This table lists 6 sheets that contain sulfur together with their electron affinity and work function, each computed with PBE as implemented in GPAW.

```
crystal    electron affinity (eV)  work function (eV)
TiSnS4                      6.328                6.26
ZrTiSn2S8                   6.302                6.23
MnPS3                       5.168                5.16
CoC2S2N2                    4.786                5.06
MoSeS                       4.093                4.77
Re2WS6                      4.321                4.06
```

The work function is largest for TiSnS4, at 6.26 eV, and smallest for Re2WS6, at 4.06 eV. On the whole, the data show a positive tendency, with a larger electron affinity mostly found alongside a larger work function. One exception is MoSeS relative to Re2WS6. The work function is 4.77 eV for MoSeS and 4.06 eV for Re2WS6, but the electron affinity of MoSeS, 4.093 eV, is smaller than the 4.321 eV of Re2WS6.